# Table: change in volume per atom and distance to the site's neighbours for point defects in crystals that contain zinc

We ran AM05 calculations in SIESTA 5.4.2 on 10 point defects in crystals that contain zinc and collected their change in volume per atom and distance to the site's neighbours in the table below.

```
crystal,crystal structure,defect,change in volume (%),mean distance to neighbours (Å)
ZnBeO2,I-42d,"Bi-doped, cell of 32 atoms",5.417,2.25
ZnCd2Te3,P3m1,"Li-doped, cell of 24 atoms",-0.075,2.74
MgZn2CdO4,Pmm2,"In-doped, −3% biaxial strain in the (100) plane, cell of 32 atoms",0.598,2.09
Cu2ZnSnS4,I-4,"Lu-doped, cell of 32 atoms",0.358,2.52
MgZn5O6,Cm,8.33% N,0.014,1.94
ZnWO4,P2/c,"Hf-doped, cell of 24 atoms",1.251,2.08
Li4Zn4As3P,P-43m,"In-doped, cell of 24 atoms",4.279,2.68
ZnCd5Se6,R3,"Al-doped, cell of 24 atoms",0.044,2.47
ZnO,zinc blende,"Pt-doped, cell of 32 atoms",1.468,2.16
SrZn2P2,P-3m1,"Au-doped, cell of 30 atoms",0.339,2.55
```

No crystal in the table has a distance to the site's neighbours above that of Li-doped ZnCd2Te3 (2.74 Å) or below that of MgZn5O6 with 8.33% N (1.94 Å). Knowing the distance to the site's neighbours of a crystal here does not tell you much about its change in volume per atom.